**Maximum atomic spin moment and maximum gap near the Fermi level of point defects in crystals that contain silicon**

Each row is one of 8 point defects in crystals that contain silicon. The columns give the maximum atomic spin moment and maximum gap near the Fermi level. These are calculated values (LDA, SIESTA). Structure relaxation was a separate step. It used another method, PBE.

```
crystal    crystal structure                                      defect  max. spin moment of an atom (μB)  max. gap near the Fermi level (eV)
HfSi2N4                   Cc                   C-doped, cell of 28 atoms                               0.5                                1.01
Si2GeN4                   Cc  Si vacancy (site 1 of 2), cell of 27 atoms                               0.6                                2.28
Si2N2O                Cmc2_1                  As-doped, cell of 30 atoms                               0.7                                3.14
Si3N4                   P31c  Si vacancy (site 2 of 2), cell of 27 atoms                               0.7                                3.45
Si3Ge3N8                  Pm  Ge vacancy (site 1 of 3), cell of 27 atoms                               0.7                                2.28
Si4GeSnN8                 Pm  Si vacancy (site 4 of 4), cell of 27 atoms                               0.8                                1.70
HfSiO4              I4_1/amd                Si vacancy, cell of 35 atoms                               0.8                                4.16
CrSiTe3                    –  Cr-on-Si antisite, sheet, cell of 30 atoms                               3.1                                0.23
```

The maximum gap near the Fermi level is largest for the Si vacancy in HfSiO4 (4.16 eV) and smallest for the Cr-on-Si antisite in CrSiTe3 (0.23 eV). The maximum gap near the Fermi level does not tell you much about the maximum atomic spin moment here. We see no clear trend.